## Computed electronic permittivity and lattice parameter a for crystals with the half-Heusler structure

Calculations with LDA, run in Quantum ESPRESSO 7.5, supply the electronic permittivity and lattice parameter a of the 11 crystals with the half-Heusler structure in the table. The calculations play no part in the mean atomic mass, which the formula already gives.

```
crystal,electronic relative permittivity,a (Å),mean atomic mass (u)
TiPtSi,18.011,5.799,90.34
TiPtGe,19.096,5.871,105.19
MgHF,3.010,4.799,14.77
PbClF,4.213,6.404,87.22
CaClF,2.878,6.019,31.51
BaClF,2.796,6.712,63.93
HfPtGe,16.830,6.068,148.73
ZrPtGe,17.147,6.088,119.64
BaHF,3.031,6.102,52.45
SrHF,2.887,5.676,35.88
CaHF,3.002,5.303,20.03
```

A higher mean atomic mass usually goes with a higher electronic permittivity, although the trend is not strict. Compare BaClF with MgHF: the mean atomic mass of BaClF, 63.93 u, exceeds that of MgHF, 14.77 u, yet the electronic permittivity of BaClF, 2.796, is lower than the 3.010 of MgHF. Averaged over the 7 crystals that contain fluorine, the electronic permittivity comes to 3.117, compared with 17.771 for the rest.